The table lists the formation energy, density and mean nearest-neighbour distance of 11 crystals of space group Amm2, calculated with PBEsol in GPAW.

```
crystal     formation energy (eV/atom)  density (g/cm³)  mean nearest-neighbour distance (Å)
Sn7C                              0.43            5.996                                 2.52
MnCrC2                            0.31            7.071                                 1.74
ScTaPb2                           0.13           12.008                                 2.94
TiNbCu4                           0.02            8.224                                 2.57
GeSnSbCl                         -0.16            5.938                                 2.89
CuAuPt4Sn2                       -0.27           16.399                                 2.75
Y2Al2SiGe                        -0.71            4.719                                 2.74
Y4Al4SiGe3                       -0.72            4.992                                 2.75
TiVB2                            -0.88            5.198                                 2.03
K2PdBr3Cl                        -1.33            3.459                                 2.62
Sr2ZrTiO6                        -3.27            5.194                                 2.06
```

As a tendency, the density is higher for the crystals with a higher formation energy. The tendency fails for Sn7C and CuAuPt4Sn2. Although Sn7C has the higher formation energy, 0.43 eV/atom against -0.27 eV/atom, its density of 5.996 g/cm³ is lower than the 16.399 g/cm³ of CuAuPt4Sn2. Of the crystals listed, Sn7C has the highest formation energy (0.43 eV/atom) and Sr2ZrTiO6 the lowest (-3.27 eV/atom).